Each of the 7 crystals of two elements in this table has its heat capacity at 300 K, volume per atom, linear thermal expansion coefficient at 300 K and Grüneisen parameter from a PBEsol calculation run in Quantum ESPRESSO.

```
crystal            isobaric heat capacity at 300 K (J/(K·mol of atoms))  volume per atom (Å³)  linear thermal expansion at 300 K (×10⁻⁶/K)  Grüneisen parameter at 300 K
CaH2 (Pnma)                                                        12.9                11.401                                         14.3                          1.15
SiC (zinc blende)                                                  13.6                10.332                                          2.3                          0.70
V2C (CdI2 type)                                                    18.5                10.566                                          4.9                          1.22
ScIr (CsCl type)                                                   23.5                16.204                                          7.3                          1.70
LiMg (WC type)                                                     23.8                20.939                                         26.6                          1.10
AlCu (R-3m)                                                        23.8                13.236                                         16.8                          2.10
Al2Cu (Immm)                                                       24.1                14.216                                         18.9                          2.26
```

Across the table, volumes per atom run from 10.332 Å³ for SiC to 20.939 Å³ for LiMg. In most rows, linear thermal expansion coefficient at 300 K and volume per atom move together: a larger linear thermal expansion coefficient at 300 K usually comes with a larger volume per atom. The rule does not hold for every pair. AlCu has a larger linear thermal expansion coefficient at 300 K than ScIr (16.8 ×10⁻⁶/K against 7.3 ×10⁻⁶/K), yet a smaller volume per atom (13.236 Å³ against 16.204 Å³).